Table of density of states near the Fermi level, mean nearest-neighbour distance and density for crystals that contain tungsten

Calculations with PBEsol in VASP 6.6.1 supplied the density of states near the Fermi level, mean nearest-neighbour distance and density of the 16 crystals that contain tungsten shown in the table.

<table>
<tr><th>crystal</th><th>structure</th><th>DOS within 0.2 eV of the Fermi level (states/eV per atom)</th><th>mean nearest-neighbour distance (Å)</th><th>density (g/cm³)</th></tr>
<tr><td>AgPtW6</td><td>Pm-3</td><td>0.849</td><td>2.57</td><td>18.666</td></tr>
<tr><td>RuW</td><td>P4/nmm</td><td>1.120</td><td>2.69</td><td>16.153</td></tr>
<tr><td>WMo</td><td>P4/nmm</td><td>0.539</td><td>2.72</td><td>14.959</td></tr>
<tr><td>W2Ge</td><td>P-31m</td><td>0.514</td><td>2.47</td><td>13.358</td></tr>
<tr><td>CrW3MoN5</td><td>P3m1</td><td>0.632</td><td>2.13</td><td>13.208</td></tr>
<tr><td>Hf2VMn4W</td><td>R-3m</td><td>0.627</td><td>2.58</td><td>12.440</td></tr>
<tr><td>ScHfW2Mo2</td><td>Imm2</td><td>0.688</td><td>2.80</td><td>12.212</td></tr>
<tr><td>Ti2TaAl2W3</td><td>C2</td><td>1.112</td><td>2.56</td><td>11.665</td></tr>
<tr><td>TaWSi2Ge2</td><td>P4/mmm</td><td>0.244</td><td>2.65</td><td>10.741</td></tr>
<tr><td>Nb5W</td><td>P2/m</td><td>1.207</td><td>2.79</td><td>10.501</td></tr>
<tr><td>Cr2WN3</td><td>P-6m2</td><td>0.698</td><td>2.05</td><td>10.492</td></tr>
<tr><td>TaWMoP3</td><td>Amm2</td><td>0.423</td><td>2.46</td><td>10.471</td></tr>
<tr><td>PdWMoSi3</td><td>Amm2</td><td>0.742</td><td>2.56</td><td>9.340</td></tr>
<tr><td>NbWSi2Ge2</td><td>C2/m</td><td>0.260</td><td>2.66</td><td>9.042</td></tr>
<tr><td>Sr2CuWO6</td><td>I4/m</td><td>0.303</td><td>2.06</td><td>6.996</td></tr>
<tr><td>KLiWCl6</td><td>F-43m</td><td>0.970</td><td>2.58</td><td>3.392</td></tr>
</table>

Knowing the mean nearest-neighbour distance of one of these crystals gives little indication of its density. Ti2TaAl2W3 and KLiWCl6 have nearly the same mean nearest-neighbour distance (2.56 Å and 2.58 Å) but clearly different values of the density, at 11.665 g/cm³ and 3.392 g/cm³.